Calculated work function and density of states near the Fermi level of films with (001) faces

For 18 films with (001) faces, we calculated the work function and density of states near the Fermi level with WC, using GPAW 26.7.0, and the results are collected in the table below. The calculations start from structures that had already been relaxed with PBE.

| crystal | crystal structure | film | work function (eV) | DOS within 0.2 eV of the Fermi level (states/eV per atom) |
|---|---|---|---|---|
| CaAg(001) | Cmcm | 11.7 Å | 3.13 | 0.686 |
| Fe3Co2(001) | – | 7 Å, Co at the surface | 3.44 | 1.032 |
| TaC(001) | rock salt | 6.7 Å | 3.61 | 0.327 |
| ZrTe(001) | Pnma | 10.6 Å | 3.84 | 0.879 |
| ZrC(001) | rock salt | 7.1 Å | 3.89 | 0.192 |
| Mn2Fe3(001) | – | 7 Å, Mn at the surface | 3.89 | 1.014 |
| Mo(001) | bcc | 9.5 Å | 3.91 | 0.997 |
| Fe(001) | bcc | 14.2 Å | 3.96 | 1.191 |
| TiSi2(001) | Fddd | 4.3 Å | 3.98 | 0.780 |
| In2AuSn2(001) | C2/m | 19.1 Å | 4.01 | 0.487 |
| FeNiCu3(001) | – | 11 Å, Fe at the surface | 4.09 | 0.734 |
| TiSi(001) | Pnma | 7.5 Å | 4.10 | 1.058 |
| YSb(001) | rock salt | 18.6 Å | 4.23 | 0.119 |
| MoSi2(001) | I4/mmm | 11.8 Å | 4.49 | 0.369 |
| WSi2(001) | I4/mmm | 3.9 Å | 4.53 | 1.105 |
| NiCu4(001) | – | 11 Å, Cu at the surface | 4.54 | 0.505 |
| TiAl4(001) | Immm | 14.0 Å | 4.62 | 0.826 |
| Co2PtIrSi4(001) | – | 9 Å, Pt at the surface | 4.91 | 0.430 |

The highest density of states near the Fermi level in the table belongs to Fe(001) (1.191 states/eV per atom), and the lowest belongs to YSb(001) (0.119 states/eV per atom). Sorting the crystals by density of states near the Fermi level brings no visible order to their work function. The 4 crystals that contain iron have a mean density of states near the Fermi level of 0.993 states/eV per atom, while the others average 0.626 states/eV per atom.